# Table of mean nearest-neighbour distance and surface energy for films that contain tellurium

Listed are 15 films that contain tellurium with their mean nearest-neighbour distance and surface energy, each calculated with PET-OMat-S+D3(BJ) in UPET 0.3.1.

```
crystal,crystal structure,film,mean nearest-neighbour distance (Å),surface energy (J/m²)
LaAsTe(010),Pnma,4.1 Å,2.7927,0.980
Ag2Te(001),P2_1/c,11.4 Å,2.7756,0.739
NaLaTe2(10-10),R-3m,4.0 Å,3.0151,0.682
ZnBe3Te2S2(11-20),R3m,9.6 Å,2.2048,0.573
Mg4TeSe3(010),Cm,4.3 Å,2.5460,0.491
LiAuTe4(010),P2/c,8.8 Å,2.6851,0.476
Ca2TeSe(11-20),R3m,4.7 Å,2.8043,0.474
ZnHg2TeS2(100),Imm2,6.4 Å,2.4408,0.405
Zn2TeSe(11-20),R3m,4.1 Å,2.4503,0.390
Zn2HgTe3(11-20),P3m1,6.6 Å,2.6450,0.375
HgZnTe2(11-20),R3m,6.7 Å,2.6662,0.342
ZnCdTe2(11-20),P3m1,9.0 Å,2.6806,0.330
CdHg2Te3(010),Imm2,6.9 Å,2.8036,0.289
HgCdTe2(11-20),R3m,4.6 Å,2.7722,0.275
ZnHg4Te5(100),Imm2,4.5 Å,2.7078,0.257
```

No evident pattern links the mean nearest-neighbour distance to the surface energy among these crystals. Ag2Te(001) and CdHg2Te3(010) have nearly the same mean nearest-neighbour distance, 2.7756 Å and 2.8036 Å, but clearly different values of surface energy, 0.739 J/m² and 0.289 J/m².